The table below lists the formation energy and lattice parameter a of 19 crystals with the rock-salt structure, all of which were calculated with PET-OMAD-S in UPET.

```json
[
  {"crystal": "RbH", "formation energy (eV/atom)": -0.1834, "a (Å)": 5.933},
  {"crystal": "LiI", "formation energy (eV/atom)": -1.3402, "a (Å)": 5.898},
  {"crystal": "PdSe", "formation energy (eV/atom)": -0.2699, "a (Å)": 5.191},
  {"crystal": "SnP", "formation energy (eV/atom)": -0.0740, "a (Å)": 5.511},
  {"crystal": "SiSn", "formation energy (eV/atom)": 0.2575, "a (Å)": 5.575},
  {"crystal": "WN", "formation energy (eV/atom)": 0.1080, "a (Å)": 4.315},
  {"crystal": "HgSe", "formation energy (eV/atom)": -0.1147, "a (Å)": 5.666},
  {"crystal": "MoN", "formation energy (eV/atom)": -0.2289, "a (Å)": 4.294},
  {"crystal": "VC", "formation energy (eV/atom)": -0.5408, "a (Å)": 4.117},
  {"crystal": "WC", "formation energy (eV/atom)": 0.2204, "a (Å)": 4.349},
  {"crystal": "BAs", "formation energy (eV/atom)": 0.7876, "a (Å)": 4.572},
  {"crystal": "PdSi", "formation energy (eV/atom)": -0.1724, "a (Å)": 4.979},
  {"crystal": "PbS", "formation energy (eV/atom)": -0.5502, "a (Å)": 5.905},
  {"crystal": "LaAs", "formation energy (eV/atom)": -1.3872, "a (Å)": 6.138},
  {"crystal": "AgBr", "formation energy (eV/atom)": -0.3708, "a (Å)": 5.676},
  {"crystal": "YN", "formation energy (eV/atom)": -1.8846, "a (Å)": 4.855},
  {"crystal": "SbTe", "formation energy (eV/atom)": -0.0133, "a (Å)": 6.221},
  {"crystal": "GaSi", "formation energy (eV/atom)": 0.2399, "a (Å)": 5.168},
  {"crystal": "ScS", "formation energy (eV/atom)": -2.0338, "a (Å)": 5.145}
]
```

The formation energy ranges from -2.0338 eV/atom for ScS, which has the lowest formation energy, up to 0.7876 eV/atom for BAs, which has the highest formation energy. In this table, the formation energy and the lattice parameter a do not seem to be related in any clear way. In terms of formation energy, VC and PbS are almost the same (-0.5408 eV/atom against -0.5502 eV/atom), whereas their lattice parameter a is clearly different (4.117 Å against 5.905 Å).